# A comparison of formation energy and mean nearest-neighbour distance across crystals of space group R-3m

For 11 crystals of space group R-3m, the formation energy and mean nearest-neighbour distance were calculated with PET-OMat-S, using UPET 0.3.1, and the results are collected in the following table.

| crystal | formation energy (eV/atom) | mean nearest-neighbour distance (Å) |
|---|---|---|
| Fe2TeSe | 0.1725 | 2.46 |
| MnMo3 | 0.0996 | 2.66 |
| Ni2Cu2Ir | 0.0396 | 2.53 |
| Al3Cu2 | −0.1144 | 2.58 |
| W2N | −0.1704 | 2.18 |
| TaMoC2 | −0.2638 | 2.21 |
| Li3In2 | −0.3207 | 2.84 |
| ZrNiSi4 | −0.3950 | 2.40 |
| Ta2VC2 | −0.5785 | 2.15 |
| Ti4TaC5 | −0.8542 | 2.18 |
| TaV3N4 | −1.0032 | 2.09 |

A higher formation energy is, for the most part, accompanied by a larger mean nearest-neighbour distance. Fe2TeSe departs from this tendency. Its formation energy is higher than that of Li3In2 (0.1725 eV/atom against −0.3207 eV/atom), yet its mean nearest-neighbour distance is smaller (2.46 Å against 2.84 Å). Of the crystals listed, Li3In2 has the largest mean nearest-neighbour distance, at 2.84 Å, and TaV3N4 the smallest mean nearest-neighbour distance, at 2.09 Å.